Calculated density of states near the Fermi level, surface energy, work function and mean nearest-neighbour distance for films with (110) faces

Listed below are 9 films with (110) faces with their density of states near the Fermi level, surface energy, work function and mean nearest-neighbour distance, all calculated in GPAW with PBEsol.

```
crystal         crystal structure    film  DOS within 0.2 eV of the Fermi level (states/eV per atom)  surface energy (J/m²)  work function (eV)  mean nearest-neighbour distance (Å)
Hf(110)                       fcc  14.0 Å                                                        1.4                   1.94                3.40                               3.0361
Nb3Co2Mo(110)                Fmm2   6.4 Å                                                        1.2                   2.97                4.35                               2.4687
NbW(110)                     Cmme   9.2 Å                                                        1.0                   3.26                4.05                               2.6346
ScCoSn(110)                  Fmmm   6.8 Å                                                        0.9                   1.33                3.62                               2.5375
TaNbP2(110)                  Pmm2   3.5 Å                                                        0.8                   2.47                4.34                               2.4472
NbFeCoSi(110)               F-43m   6.2 Å                                                        0.8                   2.18                4.39                               2.4261
Li(110)                       fcc   9.2 Å                                                        0.6                   0.56                3.08                               3.0351
Li2GaPd(110)                F-43m   8.5 Å                                                        0.4                   1.04                3.91                               2.5387
Al3NiCuPt(110)               P4mm   8.4 Å                                                        0.3                   1.31                4.73                               2.5078
```

The surface energy and the density of states near the Fermi level mostly rise together across the table. Compared with Hf(110), NbW(110) has the higher surface energy (3.26 J/m² against 1.94 J/m²) and still the lower density of states near the Fermi level (1.0 states/eV per atom against 1.4 states/eV per atom). Likewise, Al3NiCuPt(110) does not follow the tendency relative to Li(110). Its surface energy is higher (1.31 J/m² against 0.56 J/m²), and its density of states near the Fermi level is nevertheless lower (0.3 states/eV per atom against 0.6 states/eV per atom). The density of states near the Fermi level ranges from 0.3 states/eV per atom for Al3NiCuPt(110) to 1.4 states/eV per atom for Hf(110).